The volume per atom, effective electron mass and effective hole mass of crystals of four elements compared

The table below lists the volume per atom, effective electron mass and effective hole mass of 11 crystals of four elements, all calculated with PBE in VASP.

```
crystal             volume per atom (Å³)  electron mass (mₑ)  hole mass (mₑ)
Sc2ZrPbO6 (Pmn2_1)                  12.8               4.870             2.0
Na2GaCoO4 (P-3m1)                   10.2               1.860             7.0
ScGaCu2O4 (P-31m)                   12.3               0.596             2.3
La2LuAl3O9 (Cmmm)                   10.7               0.546             0.9
Lu2Y2N3F3 (Pm)                      14.6               0.461             0.9
YScGaN3 (Pmmm)                      12.2               0.382             0.4
Sc2Al3InN6 (P1)                     12.7               0.372             1.1
Y2ScInN4 (Cmme)                     13.6               0.305             0.4
Zn2Cd3HgS6 (Cm)                     24.2               0.113             0.3
Al3InSb2As2 (Pmm2)                  28.2               0.060             0.1
Ga3In2As2P3 (Cm)                    24.1               0.036             0.1
```

Of all the crystals in the table, Al3InSb2As2 has the largest volume per atom, 28.2 Å³, and Na2GaCoO4 the smallest, 10.2 Å³. As a rule, though not without exceptions, a larger volume per atom goes together with a smaller effective hole mass in this table.

Sc2ZrPbO6 and YScGaN3 go against this tendency. Sc2ZrPbO6 has the larger volume per atom (12.8 Å³ against 12.2 Å³), yet its effective hole mass is larger: 2.0 mₑ against 0.4 mₑ. A second exception appears when ScGaCu2O4 is compared with La2LuAl3O9. ScGaCu2O4 has the larger volume per atom (12.3 Å³ against 10.7 Å³), yet its effective hole mass of 2.3 mₑ is larger than the 0.9 mₑ found for La2LuAl3O9. Averaging the volume per atom over the 4 crystals that contain oxygen gives 11.5 Å³, compared with 18.5 Å³ for the rest.